The defect formation energy and density of states near the Fermi level of point defects in crystals that contain tin

Below are the defect formation energy and density of states near the Fermi level of 12 point defects in crystals that contain tin. All values come from calculations with r2SCAN in VASP.

```
crystal	crystal structure	defect	defect formation energy (eV)	DOS within 0.4 eV of the Fermi level (states/eV per atom)
Si3Ge6Sn	R3m	Sn-on-Ge antisite (site 6 of 6), cell of 30 atoms	0.3	0.047
Si3Sn	C2	Sn vacancy, cell of 31 atoms	2.7	0.162
SnSb	rock salt	H interstitial, cell of 33 atoms	0.9	0.413
Cu5AuSn2	Amm2	Sn-on-Cu antisite (site 3 of 3), cell of 32 atoms	1.4	0.252
CuAg11Sn4	Fmm2	Ag vacancy (site 4 of 5), cell of 31 atoms	0.3	0.278
YAuSn	P6_3mc	Sn vacancy, cell of 35 atoms	2.8	0.281
Mg3Sn	P6_3/mmc	Mg interstitial, cell of 25 atoms	1.9	0.335
SiGe2Sn	Pmn2_1	Ge-on-Si antisite, cell of 32 atoms	-0.1	0.028
Zr3Sn	Pm-3n	Sn-on-Zr antisite, cell of 32 atoms	-0.8	1.101
Si4GeSn2C5	P3m1	H interstitial, cell of 37 atoms	0.6	0.070
Si2Ge5Sn	P3m1	Sn-on-Ge antisite (next to 4 Si), cell of 32 atoms	0.3	0.062
Si7Ge3Sn2	P3m1	Ge vacancy (site 1 of 3), cell of 35 atoms	3.4	0.148
```

In this table, the density of states near the Fermi level and the defect formation energy show no clear relation to each other. Compare the Ag vacancy in CuAg11Sn4 and the Sn vacancy in YAuSn. With a density of states near the Fermi level of 0.278 states/eV per atom and 0.281 states/eV per atom, they are almost alike in this respect, yet the defect formation energy is 0.3 eV for the Ag vacancy in CuAg11Sn4 and 2.8 eV for the Sn vacancy in YAuSn. Each defect is neutral, and its energy is counted for atoms exchanged with the pure elements.